Values of Young's modulus, elastic constant C12, maximum zone-centre phonon frequency without LO shift and density for crystals of space group R-3m

Here you'll find 8 crystals of space group R-3m. For each, the Young's modulus, elastic constant C12, maximum zone-centre phonon frequency without LO shift and density were calculated with MACE-MPA-0+D3(BJ) in MACE.

| crystal | Young's modulus (GPa) | C12 (GPa) | max. phonon at Γ, no LO shift (cm⁻¹) | density (g/cm³) |
|---|---|---|---|---|
| LuAl2CNO | 298.7 | 129.3 | 743 | 6.441 |
| Zr3HfO8 | 242.7 | 156.9 | 660 | 7.218 |
| Mg4Zn3O7 | 227.9 | 105.3 | 576 | 5.000 |
| Zr4BiSb3O14 | 190.4 | 119.6 | 741 | 6.349 |
| Li7Au2N3 | 116.4 | 37.9 | 772 | 5.979 |
| Li7Cu2N3 | 112.1 | 37.3 | 875 | 2.870 |
| Li7Ag2N3 | 100.9 | 39.7 | 744 | 3.736 |
| Bi3SbSe6 | 41.9 | 28.3 | 195 | 7.306 |

The elastic constant C12 and the Young's modulus mostly move together, so a higher elastic constant C12 usually means a higher Young's modulus. Zr3HfO8 doesn't follow this tendency: its elastic constant C12 is higher than that of LuAl2CNO (156.9 GPa against 129.3 GPa), yet its Young's modulus is lower (242.7 GPa against 298.7 GPa).